## Results for crystals of space group P1 that contain oxygen: density, lattice parameter a, band gap and formation energy

Using VASP, the density, lattice parameter a, band gap and formation energy of 8 crystals of space group P1 that contain oxygen were calculated with PBE+D3(BJ). The results are tabulated below.

| crystal | density (g/cm³) | a (Å) | band gap (eV) | formation energy (eV/atom) |
|---|---|---|---|---|
| NbWMo2O8 | 7.1 | 5.1916 | 0.0 | -2.010 |
| As5P3O12 | 3.7 | 4.5275 | 3.0 | -1.358 |
| SiGe2SnO8 | 3.4 | 5.1530 | 3.1 | -1.815 |
| Sb3As5O12 | 4.7 | 4.5157 | 3.2 | -1.260 |
| ZnBe10CdO12 | 4.0 | 5.3467 | 3.3 | -2.402 |
| SiGe2CN4O2 | 4.1 | 4.7496 | 3.4 | -0.630 |
| Li4H4SeSO10 | 2.4 | 4.8675 | 4.2 | -1.550 |
| NaLiH8C6N6O8 | 1.9 | 3.4809 | 4.6 | -0.925 |

Crystals with a larger lattice parameter a mostly have a lower formation energy. One exception is given by SiGe2CN4O2 and Sb3As5O12, with values of lattice parameter a of 4.7496 Å and 4.5157 Å and values of formation energy of -0.630 eV/atom and -1.260 eV/atom. Here the crystal with the larger lattice parameter a, SiGe2CN4O2, has the higher formation energy. The lattice parameter a is largest for ZnBe10CdO12 and smallest for NaLiH8C6N6O8, with values of 5.3467 Å and 3.4809 Å respectively.